This page collects calculated transverse speed of sound and Poisson's ratio for 7 crystals of three elements. The calculations used LDA in VASP 6.6.1. Mean atomic masses were not calculated. They were taken from the formulas.

```
crystal,structure,transverse speed of sound (km/s),Poisson's ratio,mean atomic mass (u)
Hf3TaC4,Pm-3m,3.96,0.21,96
Al2CoIr,P4/mmm,3.50,0.27,76
ScGa2N3,P3m1,3.47,0.34,38
NaInF4,R-3m,2.60,0.31,36
In3AsP2,I-4m2,2.48,0.29,80
CaAgAs,P6_3/mmc,2.47,0.27,74
Cs5KCl6,C2/m,1.84,0.26,76
```

The transverse speed of sound ranges from 1.84 km/s for Cs5KCl6 to 3.96 km/s for Hf3TaC4. We see no clear pattern between mean atomic mass and transverse speed of sound in this set.